This table gives the defect formation energy, outward shift of the neighbours and maximum shift of a host atom of 7 titanium vacancies. The figures were calculated, using PBE within CP2K.

| crystal | crystal structure | defect | defect formation energy (eV) | mean outward shift of neighbours (Å) | max. shift of a host atom (Å) |
|---|---|---|---|---|---|
| TiO2 | Pbcn | Ti vacancy, cell of 23 atoms | 5.6 | 0.166 | 0.33 |
| TiIrO4 | Cmmm | Ti vacancy, cell of 23 atoms | 9.0 | 0.156 | 0.20 |
| Ti2Si3C5 | R3m | Ti vacancy (site 1 of 2), cell of 39 atoms | 7.0 | 0.104 | 0.19 |
| TiOs | CsCl type | Ti vacancy, cell of 31 atoms | 3.6 | 0.013 | 0.07 |
| Ti4Si3Ge | Fmmm | Ti vacancy (site 2 of 2), cell of 31 atoms | 1.7 | -0.027 | 0.13 |
| TiCo2 | cubic Laves | Ti vacancy, cell of 23 atoms | 2.2 | -0.041 | 0.28 |
| Ti3NbSi4 | Pmmm | Ti vacancy (site 3 of 3), −1.2% biaxial strain in the (001) plane, cell of 31 atoms | 1.5 | -0.080 | 0.17 |

As a general trend, a crystal with a higher defect formation energy tends to have a larger outward shift of the neighbours too. Compare the Ti vacancy in TiIrO4 with the Ti vacancy in TiO2. The defect formation energy is 9.0 eV for the Ti vacancy in TiIrO4 and 5.6 eV for the Ti vacancy in TiO2, so the Ti vacancy in TiIrO4 has the higher defect formation energy, but its outward shift of the neighbours is smaller: 0.156 Å against 0.166 Å.

All defects considered here are neutral. Their energies are given for atoms exchanged with the pure elements.